For 14 films with (100) faces that contain oxygen I calculated the electron affinity and minimum direct gap with LDA, using SIESTA 5.4.2. The results are in the table. Structure relaxation was done earlier, with PBE.

| crystal | crystal structure | film | electron affinity (eV) | minimum direct gap (eV) |
|---|---|---|---|---|
| ZrO2(100) | Pca2_1 | 10.6 Å | 3.701 | 3.6 |
| YClO(100) | P4/nmm | 7.8 Å | 1.698 | 4.7 |
| In2O3(100) | C2/m | 12.9 Å | 6.028 | 0.7 |
| SnO2(100) | P4_2/nmc | 10.8 Å | 6.773 | 0.4 |
| CaZrO3(100) | Pnma | 8.7 Å | 2.456 | 3.7 |
| HfO2(100) | P4_2/nmc | 3.6 Å | 2.660 | 3.9 |
| Mg3ZnO4(100) | I4/mmm | 10.7 Å | 2.543 | 3.0 |
| SnSiO4(100) | P-42_1m | 4.5 Å | 5.751 | 2.4 |
| AlGaO3(100) | C2/m | 5.9 Å | 4.407 | 2.8 |
| CdSiO3(100) | C2/m | 6.7 Å | 5.216 | 2.2 |
| YZnAsO(100) | P4/nmm | 4.0 Å | 3.176 | 1.2 |
| TiWO5(100) | Pmn2_1 | 9.5 Å | 5.758 | 1.5 |
| AlInO3(100) | C2/m | 12.8 Å | 4.756 | 2.3 |
| HfWO4(100) | Pmn2_1 | 6.1 Å | 3.639 | 0.3 |

I get the largest electron affinity for SnO2(100), at 6.773 eV, and the smallest electron affinity for YClO(100), at 1.698 eV. On the whole, the electron affinity is smaller where the minimum direct gap is larger. One pair that does not fit is SnSiO4(100) (minimum direct gap 2.4 eV, electron affinity 5.751 eV) and HfWO4(100) (minimum direct gap 0.3 eV, electron affinity 3.639 eV). The minimum direct gap of SnSiO4(100) is larger, and still its electron affinity is larger.